Calculated volume per atom and band gap for crystals that contain caesium

The table lists the volume per atom and band gap of 15 crystals that contain caesium, calculated with PBE in SIESTA.

```
crystal             volume per atom (Å³)  band gap (eV)
Cs2NaAgF6 (I4/mmm)                17.989           0.00
Cs2GeI6 (Fm-3m)                   42.179           0.00
CsGeI3 (P4/mbm)                   44.023           0.64
Cs2SnPbI5Cl (Pmmm)                49.267           0.99
Cs2S3 (Cmc2_1)                    34.932           1.33
Cs4Ga3BSe12 (P1)                  34.207           1.52
CsBSe3 (P2_1/c)                   31.059           1.53
CsPbBr3 (I4/mcm)                  41.689           1.93
Cs2YCuBr6 (Fm-3m)                 33.136           2.37
CsInI2 (P-3m1)                    51.331           2.45
CsLiH2O2 (Pm)                     15.884           3.03
CsNa2BO3 (Pmmn)                   14.894           3.31
Cs2NaYBr6 (Fm-3m)                 36.436           4.14
Cs4BaBr6 (R-3c)                   47.341           4.38
Cs3RbCl4 (I4/mmm)                 34.006           5.27
```

The band gap and the volume per atom show no clear relation in this table. The volume per atom ranges from 14.894 Å³ for CsNa2BO3 to 51.331 Å³ for CsInI2. Of the crystals, 4 contain iodine. Their mean volume per atom is 46.700 Å³, compared with 31.052 Å³ for the rest. Band gaps calculated with PBE are usually smaller than measured ones.